## Phosphorus-doped crystals and their change in volume per atom and substitution energy

The table below lists change in volume per atom and substitution energy for 13 phosphorus-doped crystals, all calculated with PET-OMAD-S in UPET.

```
crystal   crystal structure                                                              defect  change in volume (%)  substitution energy (eV)
NiSe2                  Pa-3                                           P-doped, cell of 24 atoms                  -1.1                     -0.10
V5S4                   I4/m                                           P-doped, cell of 27 atoms                   0.2                      0.47
Ge                      R-3                                           P-doped, cell of 32 atoms                  -0.3                      0.17
PdAs2                  Pa-3                                           P-doped, cell of 24 atoms                  -0.9                     -0.08
GaSb            zinc blende                                           P-doped, cell of 32 atoms                  -2.2                     -0.27
Cu3AsS4               I-42m                                           P-doped, cell of 32 atoms                  -1.5                     -0.63
CdHgS2                 P3m1                                           P-doped, cell of 36 atoms                   0.0                      1.29
Si5Ge3                 Pmm2  P-doped, +1.5% biaxial strain in the (001) plane, cell of 32 atoms                  -0.6                      0.15
GaN             zinc blende                                           P-doped, cell of 54 atoms                   2.4                      2.34
SiGe7                   R3m                                           P-doped, cell of 32 atoms                  -0.3                      0.38
Ga3AlAs4               Amm2                                           P-doped, cell of 32 atoms                  -0.8                     -0.14
W2C                   P-31m                                           P-doped, cell of 27 atoms                   3.1                      1.86
MoSn3S8                R-3m                                           P-doped, cell of 24 atoms                  -0.8                      1.41
```

The change in volume per atom and the substitution energy mostly rise together in this table. P-doped Ge runs against this tendency: its change in volume per atom of -0.3 % is larger than that of P-doped MoSn3S8 (-0.8 %), yet its substitution energy, 0.17 eV, is lower than the 1.41 eV of P-doped MoSn3S8. Among the 3 crystals that contain arsenic, the substitution energy averages -0.28 eV. The remaining crystals average 0.77 eV. Between P-doped Cu3AsS4, at -0.63 eV, and P-doped GaN, at 2.34 eV, lie all other substitution energies of the table. Neutral defects are assumed throughout, with energies for atoms exchanged with the pure elements.